Calculated band gap and mean nearest-neighbour distance for a set of crystals that contain oxygen

For 10 crystals that contain oxygen, the band gap and mean nearest-neighbour distance given here were obtained from calculations with r2SCAN, performed in VASP 6.6.1.

\begin{tabular}{lrrr}
\hline
crystal & structure & band gap (eV) & mean nearest-neighbour distance (Å) \\
\hline
ZrHfPb2O6 & P4/mmm & 2.9 & 2.230 \\
Ba4Zr3TiO12 & P4/mmm & 2.3 & 2.225 \\
Mg3Cd2O5 & R-3m & 2.4 & 2.170 \\
AlInO2 & R-3m & 0.0 & 2.143 \\
Mg5ZnO6 & P4/mmm & 3.6 & 2.095 \\
GeSn3O8 & Pmmm & 1.5 & 1.991 \\
ZrTiO4 & P4/nbm & 3.4 & 1.923 \\
LiTiO3 & P4mm & 0.0 & 1.920 \\
SiO2 & P6\_322 & 6.2 & 1.607 \\
HgNO3 & R3m & 0.0 & 1.565 \\
\hline
\end{tabular}

The mean nearest-neighbour distance does not follow the band gap in any recognizable way across the crystals listed.